The calculations used LDA as implemented in CP2K 2026.2. They were carried out for 20 films with (11-20) faces. The table gives the resulting mean nearest-neighbour distance, surface energy, band gap and work function.

| crystal | crystal structure | film | mean nearest-neighbour distance (Å) | surface energy (J/m²) | band gap (eV) | work function (eV) |
|---|---|---|---|---|---|---|
| Ni2AsP(11-20) | P-6m2 | 7.0 Å | 2.2308 | 1.40 | 0.000 | 5.160 |
| GaInP2(11-20) | R3m | 6.0 Å | 2.3041 | 0.93 | 0.000 | 5.036 |
| SiGe2C(11-20) | P3m1 | 5.3 Å | 2.0238 | 1.13 | 0.000 | 4.971 |
| NiTeSe(11-20) | P3m1 | 7.4 Å | 2.3481 | 0.89 | 0.000 | 4.947 |
| MoP(11-20) | WC type | 8.0 Å | 2.3895 | 2.98 | 0.000 | 4.923 |
| HgGeSb2(11-20) | R3m | 6.7 Å | 2.6433 | 0.39 | 0.000 | 4.897 |
| NiCu(11-20) | R-3m | 6.2 Å | 2.3656 | 2.63 | 0.000 | 4.852 |
| CoNiSi4(11-20) | R-3m | 3.8 Å | 2.2621 | 1.88 | 0.000 | 4.845 |
| CoSi2(11-20) | CdI2 type | 7.0 Å | 2.2220 | 1.76 | 0.000 | 4.832 |
| CdSnTe2(11-20) | R-3m | 6.5 Å | 2.8946 | 0.52 | 0.000 | 4.791 |
| ZnCoAsBr(11-20) | R3m | 3.5 Å | 2.3252 | 0.55 | 0.000 | 4.703 |
| MoC(11-20) | WC type | 8.8 Å | 2.1067 | 4.04 | 0.000 | 4.684 |
| NiGe(11-20) | R-3m | 9.8 Å | 2.3505 | 1.00 | 0.000 | 4.613 |
| AlCu(11-20) | R-3m | 8.2 Å | 2.5025 | 1.42 | 0.000 | 4.608 |
| Al3CoCu(11-20) | P3m1 | 4.0 Å | 2.3679 | 1.86 | 0.000 | 4.580 |
| AlNi(11-20) | R-3m | 5.4 Å | 2.3714 | 2.05 | 0.000 | 4.346 |
| Al2Ni(11-20) | P-3m1 | 11.1 Å | 2.3678 | 1.69 | 0.000 | 4.311 |
| Al2In(11-20) | CdI2 type | 7.5 Å | 2.7821 | 0.62 | 0.000 | 4.037 |
| LaNi2Si(11-20) | R-3m | 4.0 Å | 2.4101 | 1.82 | 0.000 | 3.991 |
| Zr(11-20) | hcp | 11.1 Å | 3.0034 | 1.93 | 0.000 | 3.472 |

The surface energies and the work functions of these crystals appear unrelated. The surface energy ranges from 0.39 J/m² for HgGeSb2(11-20) to 4.04 J/m² for MoC(11-20).